This table gives the surface energy and mean nearest-neighbour distance for 13 films that contain titanium. The values come from calculations with MACE-MPA-0+D3(BJ), done in MACE.

| crystal | crystal structure | film | surface energy (J/m²) | mean nearest-neighbour distance (Å) |
|---|---|---|---|---|
| ZrTiO4(100) | Pmn2_1 | 7.8 Å | 0.6 | 1.872 |
| Sr2ZrTiO6(100) | I4/m | 5.7 Å | 1.1 | 2.020 |
| Ti2O3(100) | Pnma | 7.8 Å | 1.2 | 1.995 |
| KLaTi2O6(100) | I-42m | 10.9 Å | 1.2 | 2.000 |
| HfTiO4(001) | P2_1/c | 5.2 Å | 1.2 | 1.880 |
| Ti2N2O(010) | Cmc2_1 | 6.0 Å | 1.5 | 1.826 |
| TiO2(100) | C2/m | 11.6 Å | 1.5 | 1.856 |
| TiSiN2O(010) | Cc | 8.7 Å | 1.5 | 1.687 |
| Sc2TiSiO7(010) | Cm | 13.0 Å | 1.6 | 1.785 |
| HfTiSi2C4(11-20) | P3m1 | 4.9 Å | 1.8 | 1.837 |
| TiNiSn(110) | half-Heusler | 4.1 Å | 2.0 | 2.375 |
| Ti2Pt2SiGe(11-20) | R3m | 4.2 Å | 2.2 | 2.487 |
| TiSiC2(11-20) | P3m1 | 6.5 Å | 2.4 | 1.847 |

The surface energy does not follow the mean nearest-neighbour distance in any clear way in this table. The 9 crystals that contain oxygen have a mean surface energy of 1.3 J/m². For the others, the mean is 2.1 J/m². The surface energy of TiSiC2(11-20) is 2.4 J/m², the highest in the table. The surface energy of ZrTiO4(100) is 0.6 J/m², the lowest.